Table of basal-plane Drude plasma energy, density of states near the Fermi level and basal-plane product of resistivity and mean free path for crystals that contain platinum

The table below lists the basal-plane Drude plasma energy, density of states near the Fermi level and basal-plane product of resistivity and mean free path of 10 crystals that contain platinum, which I calculated with r2SCAN in the unnamed plane-wave code.

```
crystal  structure  basal-plane Drude plasma energy (eV)  DOS within 0.2 eV of the Fermi level (states/eV per atom)  basal-plane product of resistivity and mean free path (×10⁻¹⁶ Ω m²)
Cu3Pt        P-6m2                                   8.0                                                      0.336                                                                6.845
PtRu5        P-6m2                                   7.9                                                      0.900                                                                4.812
AlCu2Pt      P-3m1                                   7.4                                                      0.396                                                                7.180
MgGa3Pt       I4mm                                   7.0                                                      0.319                                                                9.964
AgPt        P4/nmm                                   6.8                                                      0.773                                                                7.318
Au3Pt       I4/mmm                                   6.7                                                      0.299                                                               11.775
AuPt2       I4/mmm                                   6.6                                                      1.196                                                                6.254
Cu2PtW      P4/mmm                                   6.2                                                      1.046                                                                5.438
AgPt      I4_1/amd                                   4.2                                                      0.638                                                               16.813
NiPtGe      P4/nmm                                   3.7                                                      0.147                                                               26.344
```

Of the crystals in the table, AuPt2 has the highest density of states near the Fermi level (1.196 states/eV per atom) and NiPtGe the lowest (0.147 states/eV per atom). As a rule, though with some exceptions, I find a smaller basal-plane product of resistivity and mean free path for crystals whose density of states near the Fermi level is higher. This does not hold for AgPt (P4/nmm) and Cu3Pt. Although the density of states near the Fermi level of AgPt (P4/nmm) is higher (0.773 states/eV per atom compared with 0.336 states/eV per atom), its basal-plane product of resistivity and mean free path of 7.318 ×10⁻¹⁶ Ω m² is larger than the 6.845 ×10⁻¹⁶ Ω m² of Cu3Pt.